Crystals that contain tin: calculated volume per atom and density

The table lists the volume per atom and density of 15 crystals that contain tin, calculated with PBE in VASP. The mean atomic mass follows from the chemical formula alone.

```
crystal     structure  volume per atom (Å³)  mean atomic mass (u)  density (g/cm³)
KAu4GeSn         Ima2                23.658                 145.5            10.21
NiCu2Sn          Ama2                14.008                  76.1             9.02
CoSn2          I4/mcm                18.590                  98.8             8.82
GaCu6Sn         P-3m1                13.690                  71.2             8.64
In3Cu4Sn         Pmm2                18.381                  89.7             8.10
Li3Ag3Sn2         R3m                18.264                  72.7             6.61
VSnBC            P3m1                13.396                  48.1             5.96
ZrSnH2           Pmm2                15.277                  53.0             5.76
Zn2SiSnN4          Pc                12.182                  41.7             5.68
Sn2Sb2Se5          Cm                29.402                  97.3             5.50
HfSi2SnSe8       Pmmm                25.015                  82.1             5.45
Ge4Sn            Imm2                26.470                  81.8             5.13
CaTi2SnO6        Amm2                13.294                  35.1             4.38
Si5SnC6          P31m                11.323                  27.6             4.05
SrMg2SnH8       P-3m1                16.628                  21.9             2.19
```

Among these crystals, the volume per atom is largest for Sn2Sb2Se5 (29.402 Å³) and smallest for Si5SnC6 (11.323 Å³). As a tendency, the mean atomic mass increases with the volume per atom. Compared with VSnBC, SrMg2SnH8 goes against the tendency. Its volume per atom is larger (16.628 Å³ against 13.396 Å³), but its mean atomic mass is lower (21.9 u against 48.1 u). The tendency likewise fails for Ge4Sn and CoSn2. With 26.470 Å³, Ge4Sn exceeds CoSn2 (18.590 Å³) in volume per atom, yet the mean atomic mass of Ge4Sn (81.8 u) is lower than that of CoSn2 (98.8 u).